**Crystals of space group I-4m2: volume per atom, formation energy and Young's modulus**

The table lists the volume per atom, formation energy and Young's modulus of 11 crystals of space group I-4m2, as calculated with PBEsol in VASP.

| crystal | volume per atom (Å³) | formation energy (eV/atom) | Young's modulus (GPa) |
|---|---|---|---|
| Cd2HgTe3 | 34.4 | -0.2985 | 38 |
| Cd2HgTe2Se | 32.3 | -0.3438 | 39 |
| Cd4HgSe5 | 28.4 | -0.4850 | 41 |
| Si3GeSn2 | 25.0 | 0.1313 | 105 |
| Ga3As2P | 21.8 | -0.3388 | 115 |
| Si9Sn | 21.3 | 0.0598 | 136 |
| Al2BAs2P | 18.9 | -0.1847 | 135 |
| CuAg2Sn | 16.8 | 0.0335 | 68 |
| NbVBi2O8 | 14.9 | -2.0788 | 94 |
| Ga3AsN2 | 14.6 | -0.2504 | 147 |
| ZrHf2TiN4 | 11.0 | -1.9439 | 431 |

The Young's modulus is mostly lower where the volume per atom is larger. This tendency is not followed by Ga3As2P and CuAg2Sn. Although Ga3As2P has the larger volume per atom (21.8 Å³ against 16.8 Å³), its Young's modulus is higher (115 GPa against 68 GPa). Also inconsistent with the tendency are the values for Si9Sn and NbVBi2O8. The Young's modulus of Si9Sn is higher (136 GPa against 94 GPa), even though Si9Sn has the larger volume per atom (21.3 Å³ against 14.9 Å³). A mean Young's modulus of 39 GPa is found for the 3 crystals that contain cadmium, compared with 154 GPa for the remainder. Of all entries, the Young's modulus is highest for ZrHf2TiN4 (431 GPa) and lowest for Cd2HgTe3 (38 GPa).